Calculated values of the mean nearest-neighbour distance and density for 10 crystals of three elements are collected in the table. The calculations used MACE-MPA-0 in MACE 0.3.16. One column is not a calculated result: the mean atomic mass, which is fixed by the formula.

```json
[
  {"crystal": "LiFeO2 (R3m)", "mean nearest-neighbour distance (Å)": 2.090, "density (g/cm³)": 3.915, "mean atomic mass (u)": 23.70},
  {"crystal": "TiGeO4 (P2_1/c)", "mean nearest-neighbour distance (Å)": 1.918, "density (g/cm³)": 5.016, "mean atomic mass (u)": 30.75},
  {"crystal": "Ni2CuO3 (Cmmm)", "mean nearest-neighbour distance (Å)": 2.112, "density (g/cm³)": 6.652, "mean atomic mass (u)": 38.15},
  {"crystal": "BeCu3S4 (P-43m)", "mean nearest-neighbour distance (Å)": 2.173, "density (g/cm³)": 3.966, "mean atomic mass (u)": 40.99},
  {"crystal": "GeSnO4 (R-3m)", "mean nearest-neighbour distance (Å)": 1.788, "density (g/cm³)": 2.770, "mean atomic mass (u)": 42.56},
  {"crystal": "BiAsO4 (I-4)", "mean nearest-neighbour distance (Å)": 1.814, "density (g/cm³)": 4.114, "mean atomic mass (u)": 57.98},
  {"crystal": "Hf3VO8 (Pmmm)", "mean nearest-neighbour distance (Å)": 2.142, "density (g/cm³)": 9.398, "mean atomic mass (u)": 59.53},
  {"crystal": "NbSe2F (Amm2)", "mean nearest-neighbour distance (Å)": 2.251, "density (g/cm³)": 4.049, "mean atomic mass (u)": 67.46},
  {"crystal": "Ga3InAs4 (P3m1)", "mean nearest-neighbour distance (Å)": 2.510, "density (g/cm³)": 5.124, "mean atomic mass (u)": 77.96},
  {"crystal": "HfTa3Se8 (Pmmm)", "mean nearest-neighbour distance (Å)": 2.568, "density (g/cm³)": 7.706, "mean atomic mass (u)": 112.76}
]
```

The mean nearest-neighbour distance ranges from 1.788 Å for GeSnO4 to 2.568 Å for HfTa3Se8. A larger mean nearest-neighbour distance mostly goes with a higher mean atomic mass in this table. Compare LiFeO2 with GeSnO4. The mean nearest-neighbour distance of LiFeO2 is larger (2.090 Å against 1.788 Å), while its mean atomic mass is lower (23.70 u against 42.56 u). A second exception involves Ni2CuO3 and BiAsO4. Ni2CuO3 has the larger mean nearest-neighbour distance (2.112 Å against 1.814 Å), yet its mean atomic mass of 38.15 u is lower than the 57.98 u found for BiAsO4.